PBEsol calculations in VASP 6.6.1 gave the net spin moment per atom and mean nearest-neighbour distance listed here for 12 sheets that contain oxygen.

\begin{tabular}{lrr}
\hline
crystal & net moment per atom (μB) & mean nearest-neighbour distance (Å) \\
\hline
AlFeCl2O2 & 0.73 & 2.0423 \\
TiCrCl2O2 & 0.67 & 2.1022 \\
Cr2FeNiO8 & 0.50 & 1.8754 \\
ScFeCl2O2 & 0.79 & 2.1598 \\
V2CO2 & 0.12 & 1.8072 \\
CrFeO4 & 0.67 & 1.8810 \\
NiCl2O8 & 0.18 & 1.5036 \\
Cr4S3Br4O & 1.00 & 2.2806 \\
Mn2FeO6 & 0.89 & 1.8855 \\
CuSn3O4 & 0.07 & 2.0397 \\
Cr4SBr4O3 & 1.00 & 2.1723 \\
CuMoTeO6 & 0.11 & 1.8566 \\
\hline
\end{tabular}

The 5 crystals that contain chromium have a mean net spin moment per atom of 0.77 μB, the others one of 0.41 μB. A larger net spin moment per atom tends to go with a larger mean nearest-neighbour distance. Cr2FeNiO8 goes against this: its net spin moment per atom is larger than that of CuSn3O4 (0.50 μB against 0.07 μB), yet its mean nearest-neighbour distance is smaller (1.8754 Å against 2.0397 Å).